# Crystals that contain aluminium: band gaps

For 9 crystals that contain aluminium, the band gaps were calculated with LDA, using ABINIT 10.8.3. The results are collected in the table that follows. Relaxation of the crystal structures preceded these calculations and was carried out with PBEsol. Unlike the other columns, the mean atomic mass was not calculated but derived from each formula.

| crystal | structure | band gap (eV) | mean atomic mass (u) |
|---|---|---|---|
| Y3AlO6 | R3 | 4.55 | 39.0 |
| GaAl3As4 | P-43m | 0.98 | 56.3 |
| ScAl3O6 | R3 | 5.09 | 22.2 |
| YAlS3 | R-3c | 1.27 | 42.4 |
| Al2GaN3 | I4/mmm | 2.46 | 27.6 |
| AlSb | wurtzite | 0.92 | 74.4 |
| InAlN2 | Pmn2_1 | 1.13 | 42.5 |
| GaAlN2 | I-42d | 2.94 | 31.2 |
| AlN | rock salt | 4.47 | 20.5 |

Of all the entries, ScAl3O6 shows the largest band gap and AlSb the smallest: 5.09 eV against 0.92 eV. Broadly speaking, mean atomic mass and band gap move in opposite directions in this table. One departure from the rule concerns Y3AlO6 and Al2GaN3. Although Y3AlO6 has the higher mean atomic mass (39.0 u, compared with 27.6 u), its band gap of 4.55 eV is larger than the 2.46 eV of Al2GaN3.

Measured band gaps are usually larger than those obtained with LDA.